## Crystals of space group I4/mmm, calculated lattice parameter a, Fermi velocity and density

Listed below are 9 crystals of space group I4/mmm with their lattice parameter a, Fermi velocity and density, as computed with LAK in VASP. The column of mean atomic mass depends only on the formula of each crystal, not on the calculations.

| crystal | a (Å) | mean Fermi velocity (×10⁵ m/s) | density (g/cm³) | mean atomic mass (u) |
|---|---|---|---|---|
| VSi2 | 3.1329 | 5.5 | 4.7 | 35.7 |
| TiSi2 | 3.1743 | 5.3 | 4.1 | 34.7 |
| TaSi2 | 3.2864 | 8.6 | 8.9 | 79.0 |
| AlAu2 | 3.3676 | 12.6 | 13.5 | 140.3 |
| HfPt2 | 3.4598 | 4.8 | 17.7 | 189.6 |
| TaNi3 | 3.6564 | 4.3 | 11.8 | 89.3 |
| Al3W | 3.8224 | 4.5 | 7.3 | 66.2 |
| TiAl3 | 3.8405 | 5.1 | 3.4 | 32.2 |
| Pt2Sn | 4.0441 | 10.6 | 13.9 | 169.6 |

No clear relation between the lattice parameter a and the Fermi velocity is apparent in the table. The Fermi velocity ranges from 4.3 ×10⁵ m/s for TaNi3 to 12.6 ×10⁵ m/s for AlAu2.